# A table of formation energy and mean nearest-neighbour distance for crystals that contain aluminium

The following table collects formation energy and mean nearest-neighbour distance for 10 crystals that contain aluminium. These are calculated values, obtained with PET-OMat-S+D3(BJ) using UPET. Unlike the other columns, the mean atomic mass does not come from the calculations but from the formula of each crystal.

| crystal | formation energy (eV/atom) | mean nearest-neighbour distance (Å) | mean atomic mass (u) |
|---|---|---|---|
| Y2ScAlN4 (I4/mmm) | −1.5740 | 2.26 | 38.2 |
| AlGa2SbAs2 (I-4m2) | −0.2375 | 2.50 | 73.0 |
| Sc3AlInN5 (Imm2) | −1.4503 | 2.16 | 34.7 |
| Al4GaAs5 (R3m) | −0.3856 | 2.45 | 55.2 |
| Y2ScAlN4 (P2/m) | −1.6737 | 2.24 | 38.2 |
| Ga3AlAs4 (Pc) | −0.3197 | 2.46 | 67.0 |
| Al4SbAs2P (P-42m) | −0.3267 | 2.45 | 51.3 |
| AlB7N8 (Cmm2) | −1.1709 | 1.47 | 13.4 |
| AlGaIn2As2P2 (Cmm2) | −0.2760 | 2.45 | 67.3 |
| Al2GaAs3 (Imm2) | −0.3692 | 2.46 | 58.1 |

Of all the crystals listed, AlGa2SbAs2 has the highest formation energy, at −0.2375 eV/atom. The lowest formation energy belongs to Y2ScAlN4 (P2/m), at −1.6737 eV/atom. If we compare the mean atomic mass with the formation energy, we see a general tendency for a higher mean atomic mass to come with a higher formation energy.

Y2ScAlN4 (P2/m) and AlB7N8 are one example that goes against this tendency. Y2ScAlN4 (P2/m) has the higher mean atomic mass (38.2 u against 13.4 u), but its formation energy is lower: −1.6737 eV/atom against −1.1709 eV/atom. If we take the 4 crystals that contain nitrogen, their mean formation energy is −1.4672 eV/atom. For the remaining crystals it is −0.3191 eV/atom.